Listed here are 10 films that contain tellurium with their electron affinity and mean nearest-neighbour distance, all calculated at the PBEsol level using VASP.

```
crystal             crystal structure    film  electron affinity (eV)  mean nearest-neighbour distance (Å)
HgPb3Te3Se(010)                  Amm2   6.1 Å                     3.9                                2.816
Ge2TeS(11-20)                     R3m   8.0 Å                     4.1                                2.533
Ag2Te(010)                     P2_1/c   6.6 Å                     4.4                                2.712
GaTlTe2(101)                   I4/mcm  10.5 Å                     4.2                                2.757
PtTe2(10-10)                CdI2 type   3.5 Å                     4.3                                2.618
PbTe(100)                   NiAs type   8.9 Å                     3.9                                3.065
Bi3SbTe4Se2(010)                   Cm   8.6 Å                     4.3                                2.776
Mg3Zn2CdTe6(10-10)               P31m   6.7 Å                     3.4                                2.650
TeSe(100)                          C2  16.7 Å                     5.0                                2.600
Li2Te(311)               antifluorite  11.8 Å                     2.5                                2.667
```

The mean nearest-neighbour distance ranges from 2.533 Å for Ge2TeS(11-20) to 3.065 Å for PbTe(100). We see no obvious link between electron affinity and mean nearest-neighbour distance in this set.